## Table of Fermi velocity and mean nearest-neighbour distance for crystals of three elements

For each of 12 crystals of three elements, the file records the Fermi velocity and mean nearest-neighbour distance as calculated with BEEF-vdW using VASP.

```
crystal            mean Fermi velocity (×10⁵ m/s)  mean nearest-neighbour distance (Å)
GaFeCo2 (Heusler)                            6.02                                 2.48
CoPtO2 (R-3m)                                4.83                                 1.95
GaFe2Co (F-43m)                              2.81                                 2.49
InFeCo2 (Heusler)                            4.69                                 2.60
ZnFeCo2 (Heusler)                            2.61                                 2.48
Sc2AsTe (R-3m)                               4.23                                 2.79
FeCo2Pb (Heusler)                            2.10                                 2.66
Fe2CoGe (F-43m)                              3.44                                 2.48
TaCuRu2 (Heusler)                            2.79                                 2.67
Fe2CoPb (F-43m)                              2.90                                 2.66
TaInRu2 (Heusler)                            2.62                                 2.77
PtRhMo2 (Pmm2)                               4.89                                 2.75
```

Across the set, Fermi velocity ranges from 2.10 ×10⁵ m/s for FeCo2Pb to 6.02 ×10⁵ m/s for GaFeCo2. Across these entries, mean nearest-neighbour distance does not follow Fermi velocity in any obvious way. For CoPtO2 and PtRhMo2, the Fermi velocity is much the same, 4.83 ×10⁵ m/s as against 4.89 ×10⁵ m/s. The mean nearest-neighbour distance is not: 1.95 Å for CoPtO2 and 2.75 Å for PtRhMo2.